**Calculated mean nearest-neighbour distance and band gap of crystals of space group Pmm2 that contain oxygen**

For 12 crystals of space group Pmm2 that contain oxygen, the mean nearest-neighbour distance and band gap were obtained from r2SCAN calculations in VASP and are collected in the following table.

```
crystal      mean nearest-neighbour distance (Å)  band gap (eV)
HfWO5                                       1.88           0.44
LiAlSn2O6                                   1.95           0.62
CdCuSnO3                                    1.98           0.00
TiTaSn2O6                                   1.99           0.00
CaZn3O4                                     2.01           1.69
ScNbPb2O6                                   2.04           2.72
KScSn2O6                                    2.08           2.27
TlMo2BiO6                                   2.10           0.00
BaSrHfTiO6                                  2.12           2.96
Mg3Zn2Cd3O8                                 2.13           1.51
Ba2ScNbO6                                   2.15           1.58
Na5In3O4                                    2.24           0.00
```

The largest mean nearest-neighbour distance in the table is found for Na5In3O4 (2.24 Å), and the smallest for HfWO5 (1.88 Å). For the crystals in the table, the band gap gives no clear indication of the mean nearest-neighbour distance.